Table: distance to the site's neighbours, maximum gap near the Fermi level and change in volume per atom of point defects in crystals that contain selenium

Calculations with PBEsol in the unnamed plane-wave code gave the distance to the site's neighbours, maximum gap near the Fermi level and change in volume per atom listed here. The table holds 7 point defects in crystals that contain selenium.

```
crystal      crystal structure                                            defect  mean distance to neighbours (Å)  max. gap near the Fermi level (eV)  change in volume (%)
Bi2SeO2                 I4/mmm                                            25% Ga                            1.904                                 0.4                -2.426
Zn2SeS                    P3m1                        Ga-doped, cell of 36 atoms                            2.489                                 1.1                 1.267
CuBSe2                   I-42d                        Ag-doped, cell of 40 atoms                            2.508                                 1.4                 1.281
Cd4TeSe2S                   Pm  25% As, +2.25% biaxial strain in the (010) plane                            2.580                                 0.2                -2.197
Ga2Se3                  I4_1md                        Sb-doped, cell of 40 atoms                            2.627                                 1.0                 1.173
Pb3SeS2                  P-3m1                                          8.33% Sb                            2.864                                 0.3                -0.518
Sn2Pb4Te5Se               P3m1                        Ge-doped, cell of 36 atoms                            3.049                                 0.3                -1.234
```

Ag-doped CuBSe2 has the largest maximum gap near the Fermi level, at 1.4 eV. Cd4TeSe2S with 25% As has the smallest, at 0.2 eV. There is a tendency here. A larger change in volume per atom mostly means a larger maximum gap near the Fermi level. Pb3SeS2 with 8.33% Sb and Bi2SeO2 with 25% Ga are one exception. The change in volume per atom of Pb3SeS2 with 8.33% Sb is larger (-0.518 % against -2.426 %). But its maximum gap near the Fermi level is smaller (0.3 eV against 0.4 eV).